### Calculated band gap, ionisation energy and mean nearest-neighbour distance for films that contain oxygen

This table covers 6 films that contain oxygen and gives band gap, ionisation energy and mean nearest-neighbour distance for each. The values come from vdW-DF-C09 calculations run in SIESTA.

```
crystal       crystal structure   film  band gap (eV)  ionisation energy (eV)  mean nearest-neighbour distance (Å)
LaTaO4(010)                P2/c  5.7 Å           4.24                    6.72                               1.9710
NaClO3(001)              P2_1/m  6.2 Å           4.97                    6.63                               1.7311
Lu2O3(10-11)              P-3m1  8.1 Å           3.53                    5.51                               2.1956
MgZnO2(110)              P4/mmm  4.3 Å           1.46                    4.64                               2.1172
LaYO3(010)               P2_1/m  3.7 Å           3.54                    4.52                               2.1888
LaCuSeO(100)             P4/nmm  6.0 Å           1.20                    3.45                               2.3552
```

Where the mean nearest-neighbour distance is larger, the band gap is mostly smaller. Lu2O3(10-11) and MgZnO2(110) go against this. Lu2O3(10-11) has the larger mean nearest-neighbour distance (2.1956 Å against 2.1172 Å) but the larger band gap (3.53 eV against 1.46 eV). At the top for mean nearest-neighbour distance stands LaCuSeO(100), with 2.3552 Å. At the bottom stands NaClO3(001), with 1.7311 Å.